### Calculated linear thermal expansion coefficient at 300 K, longitudinal speed of sound, Debye temperature and mean nearest-neighbour distance for crystals of three elements

For 6 crystals of three elements the table gives linear thermal expansion coefficient at 300 K, longitudinal speed of sound, Debye temperature and mean nearest-neighbour distance. The numbers were calculated with PBEsol, run in VASP 6.6.1.

| crystal | linear thermal expansion at 300 K (×10⁻⁶/K) | longitudinal speed of sound (km/s) | elastic Debye temperature (K) | mean nearest-neighbour distance (Å) |
|---|---|---|---|---|
| AlIn2Sb3 (P3m1) | 4 | 3.823 | 217 | 2.742 |
| AlGa2Sb3 (I-4m2) | 6 | 4.267 | 263 | 2.653 |
| MgCdSe2 (R-3m) | 18 | 4.518 | 301 | 2.759 |
| TaNiSi (half-Heusler) | 7 | 5.530 | 381 | 2.430 |
| AlGa2P3 (I-4m2) | 4 | 6.564 | 458 | 2.359 |
| InAlN2 (R-3m) | 9 | 7.635 | 674 | 2.139 |

Looking at mean nearest-neighbour distance, the range runs from 2.139 Å for InAlN2 up to 2.759 Å for MgCdSe2. As the Debye temperature goes up, the mean nearest-neighbour distance mostly goes down. The trend fails for MgCdSe2 and AlIn2Sb3. MgCdSe2 leads in Debye temperature, 301 K to 217 K, and yet its mean nearest-neighbour distance of 2.759 Å is larger than the 2.742 Å of AlIn2Sb3.